Table of density and volume per atom, crystals that contain oxygen

The table holds calculated density and volume per atom of 14 crystals that contain oxygen. Method: MACE-MPA-0. Program: MACE. The mean atomic mass follows directly from the formula. It was not calculated.

| crystal | density (g/cm³) | volume per atom (Å³) | mean atomic mass (u) |
|---|---|---|---|
| KNa3Br2O (Immm) | 2.6 | 25.7 | 41 |
| Ti3GeO8 (R3m) | 2.0 | 24.0 | 29 |
| Ag6IClO2 (P4/mmm) | 7.3 | 19.1 | 84 |
| NbAg3O4 (C2/c) | 6.0 | 16.7 | 60 |
| CsW2O6 (Fd-3m) | 6.8 | 16.3 | 66 |
| BaAu2O4 (I4_1/a) | 8.8 | 16.1 | 85 |
| Mg3ZnCd2O6 (Pm) | 4.6 | 13.7 | 38 |
| YNbO4 (Pmc2_1) | 5.3 | 12.8 | 41 |
| ScGaIn6O12 (R3) | 6.5 | 12.7 | 50 |
| Ca2TiReO6 (Fm-3m) | 5.6 | 12.1 | 41 |
| TiGeO4 (P-42_1m) | 5.0 | 10.2 | 31 |
| ZrSiGe2O8 (P2/m) | 5.4 | 10.1 | 33 |
| Si3SnO8 (P2/m) | 5.0 | 9.1 | 28 |
| Al2O3 (Cmcm) | 4.0 | 8.4 | 20 |

A higher mean atomic mass mostly goes with a higher density. KNa3Br2O and TiGeO4 break the trend. The mean atomic mass is higher for KNa3Br2O (41 u) than for TiGeO4 (31 u). The density is lower for KNa3Br2O (2.6 g/cm³) than for TiGeO4 (5.0 g/cm³). The atoms of KNa3Br2O are heavier than those of TiGeO4. Yet KNa3Br2O is less dense. The reason is volume. The volume per atom is 25.7 Å³ for KNa3Br2O and 10.2 Å³ for TiGeO4. Density equals mean atomic mass divided by volume per atom. The mean density is 4.1 g/cm³ for the 3 crystals that contain germanium. It is 5.7 g/cm³ for the rest.